# Calculated volume per atom and Fermi velocity for elemental crystals

The table lists volume per atom and Fermi velocity for 10 elemental crystals, calculated with WC in SIESTA 5.4.2.

```
crystal      volume per atom (Å³)  mean Fermi velocity (×10⁵ m/s)
Ca (bcc)                   39.144                             2.8
La (bcc)                   35.402                             3.2
La (I4/mmm)                34.568                             4.0
La (fcc)                   34.313                             4.7
Nb (bcc)                   17.695                             5.7
W (bcc)                    15.823                             8.2
Pb (bcc)                   30.864                            13.3
Au (bcc)                   17.084                            14.4
In (bcc)                   26.320                            14.9
Sb (Pm-3m)                 29.102                            16.3
```

Ca has the largest volume per atom (39.144 Å³), W the smallest volume per atom (15.823 Å³). A higher Fermi velocity tends to go with a smaller volume per atom, with some exceptions.

Sb is an exception: its Fermi velocity is higher than that of W (16.3 ×10⁵ m/s against 8.2 ×10⁵ m/s), yet its volume per atom is larger (29.102 Å³ against 15.823 Å³). Another exception: Pb exceeds Nb in Fermi velocity (13.3 ×10⁵ m/s against 5.7 ×10⁵ m/s), while its volume per atom of 30.864 Å³ is larger than the 17.695 Å³ of Nb. The mean volume per atom is 34.761 Å³ among the 3 crystals that contain lanthanum and 25.147 Å³ among the others.